This table records the elastic constant C11, elastic constant C12 and elastic constant C44 calculated for 11 crystals of space group I4/mmm. UPET 0.3.1 was used with PET-OMat-S throughout.

```
crystal     C11 (GPa)  C12 (GPa)  C44 (GPa)
Rb5Cd2As3       27.57      16.90         12
LuPd2          118.36     107.21         32
TaAl2Cu        142.36     133.48         52
Ba2La2CuO6     161.89      40.27         37
TaNbGe         187.68     184.03         27
Hf2Pd          192.63      86.69         60
ScFe5Sn2C2     236.10      39.47         35
AlCo2Pt        240.66     183.40         89
ThAl8Ni4       260.65      59.93         66
Ru8W           529.43     108.45        207
Nb2W2C3        596.34     150.38        131
```

The elastic constant C11 ranged from 27.57 GPa for Rb5Cd2As3 to 596.34 GPa for Nb2W2C3. The elastic constant C11 tended to follow the elastic constant C44. Crystals whose elastic constant C44 was higher generally showed a higher elastic constant C11. TaAl2Cu and TaNbGe went against this. With an elastic constant C44 of 52 GPa, TaAl2Cu exceeded TaNbGe, at 27 GPa, yet the elastic constant C11 of TaAl2Cu was 142.36 GPa and thus lower than the 187.68 GPa of TaNbGe.